# Computed outward shift of the neighbours, maximum shift of a host atom and maximum gap near the Fermi level for tungsten vacancies in crystals that contain sulfur

Here we look at 6 tungsten vacancies in crystals that contain sulfur. For each one, the outward shift of the neighbours, maximum shift of a host atom and maximum gap near the Fermi level were computed with GFN1-xTB, using tblite, and the results are collected in the table.

| crystal | crystal structure | defect | mean outward shift of neighbours (Å) | max. shift of a host atom (Å) | max. gap near the Fermi level (eV) |
|---|---|---|---|---|---|
| WSeS | – | W vacancy, sheet, cell of 35 atoms | -0.015 | 0.128 | 1.016 |
| W3SeS5 | – | W vacancy (next to 5 S and 1 Se), sheet, cell of 26 atoms | 0.005 | 0.078 | 0.916 |
| W3TeS5 | – | W vacancy (next to 5 S and 1 Te), sheet, cell of 26 atoms | -0.092 | 0.562 | 0.875 |
| W2MoSeS5 | – | W vacancy (next to 5 S and 1 Se), sheet, cell of 26 atoms | 0.010 | 0.098 | 0.709 |
| W3MoS8 | Imm2 | W vacancy (site 2 of 2), cell of 23 atoms | -0.006 | 0.352 | 0.339 |
| W4TeS7 | P3m1 | W vacancy (site 3 of 4), cell of 35 atoms | -0.033 | 0.309 | 0.229 |

As a rough rule, crystals with a larger maximum shift of a host atom tend to have a smaller outward shift of the neighbours. The W vacancy in W2MoSeS5 and the W vacancy in W3SeS5 run against this tendency. The W vacancy in W2MoSeS5 has the larger maximum shift of a host atom of the two (0.098 Å and 0.078 Å), while its outward shift of the neighbours is larger (0.010 Å and 0.005 Å).

Scanning the outward shift of the neighbours column, you will find the largest value for the W vacancy in W2MoSeS5, at 0.010 Å, and the smallest for the W vacancy in W3TeS5, at -0.092 Å. If we take only the crystals that contain selenium, there are 3 of them, and their mean outward shift of the neighbours is 0.000 Å. The remaining ones come to -0.044 Å.